Below you'll find the density of states near the Fermi level and Fermi velocity of 7 crystals that contain phosphorus. Everything was calculated in ABINIT 10.8.3 at the LDA level. The structures themselves were relaxed beforehand with PBE. Just to be clear, the mean atomic mass comes from the formula, not from the calculations.

```
crystal          mean atomic mass (u)  DOS within 0.2 eV of the Fermi level (states/eV per atom)  mean Fermi velocity (×10⁵ m/s)
Ni2PBr (R3m)                    57.07                                                       1.07                             2.7
SrP2 (I4/mmm)                   49.86                                                       0.57                             6.1
GaP (rock salt)                 50.35                                                       0.55                             8.2
Cu2PBr (R3m)                    59.49                                                       0.51                             4.4
GaP (I-4m2)                     50.35                                                       0.34                            11.8
NbP (WC type)                   61.94                                                       0.27                             3.1
CaHfPN (R3m)                    65.89                                                       0.16                             5.7
```

Of all the crystals listed, Ni2PBr comes out with the highest density of states near the Fermi level, 1.07 states/eV per atom, while CaHfPN has the lowest, 0.16 states/eV per atom. Crystals with a higher mean atomic mass mostly have a lower density of states near the Fermi level. It doesn't hold for Ni2PBr compared with GaP (rock salt). Its mean atomic mass is higher (57.07 u against 50.35 u), yet its density of states near the Fermi level, at 1.07 states/eV per atom, is higher than that of GaP (rock salt), at 0.55 states/eV per atom.